# Computed defect formation energy, maximum shift of a host atom and density of states near the Fermi level across point defects in crystals that contain iridium

Below are the defect formation energy, maximum shift of a host atom and density of states near the Fermi level of 10 point defects in crystals that contain iridium. All values come from PBEsol calculations run in the unnamed code.

\begin{tabular}{lrrrrr}
\hline
crystal & crystal structure & defect & defect formation energy (eV) & max. shift of a host atom (Å) & DOS within 0.4 eV of the Fermi level (states/eV per atom) \\
\hline
Pt6RhIr & P-6m2 & O interstitial, cell of 25 atoms & 1.86 & 0.374 & 1.4 \\
Co3Ir & P-6m2 & Co vacancy (next to 9 Co and 3 Ir), cell of 35 atoms & 1.98 & 0.040 & 1.2 \\
LaIr3 & R-3m & C interstitial, cell of 37 atoms & 1.92 & 0.336 & 0.8 \\
Ti2PdIrSi4 & Pm & Ti-on-Ir antisite, cell of 32 atoms & -0.16 & 0.154 & 0.5 \\
IrO2 & I4\_1/amd & H interstitial, cell of 31 atoms & -0.17 & 0.306 & 0.5 \\
TiIrO4 & Cmmm & O vacancy (next to 1 Ir and 2 Ti), cell of 23 atoms & 3.76 & 0.513 & 0.4 \\
LaIr3Ge2 & P6/mmm & La vacancy, cell of 35 atoms & 4.67 & 0.263 & 0.4 \\
LaIr3B2 & P6/mmm & B vacancy, cell of 35 atoms & 1.03 & 0.136 & 0.4 \\
LaIrSi3 & I4mm & Si vacancy (5-fold site), cell of 44 atoms & 2.23 & 0.119 & 0.3 \\
ZnAlIr4B4 & C2/m & H interstitial, cell of 31 atoms & 0.91 & 0.175 & 0.2 \\
\hline
\end{tabular}

Here, defect formation energy seems unrelated to density of states near the Fermi level. The highest defect formation energy in the table belongs to the La vacancy in LaIr3Ge2, at 4.67 eV, and the lowest to the H interstitial in IrO2, at -0.17 eV.